## Elastic constant C11 and product of resistivity and mean free path calculated for crystals of three elements

Listed here are 6 crystals of three elements together with their elastic constant C11 and product of resistivity and mean free path, which were obtained from PBE calculations in VASP 6.6.1.

```
crystal            C11 (GPa)  resistivity × mean free path (×10⁻¹⁶ Ω m²)
MgNi3C (Pm-3m)        316.37                                        11.5
TiMoC (P3m1)          396.25                                        20.7
ZnCo3C (Pm-3m)        432.11                                        14.1
ZnAg2Ge (Heusler)      69.57                                        10.3
TiNbSi2 (P4/mmm)      192.18                                        12.6
HfTi2N3 (P-3m1)       476.45                                         8.1
```

Across the table, the elastic constant C11 ranges from 69.57 GPa for ZnAg2Ge to 476.45 GPa for HfTi2N3. Within this set, the elastic constant C11 does not follow the product of resistivity and mean free path in any obvious way. A mean elastic constant C11 of 381.58 GPa is found for the 3 entries that contain carbon, while the remaining entries give 246.07 GPa.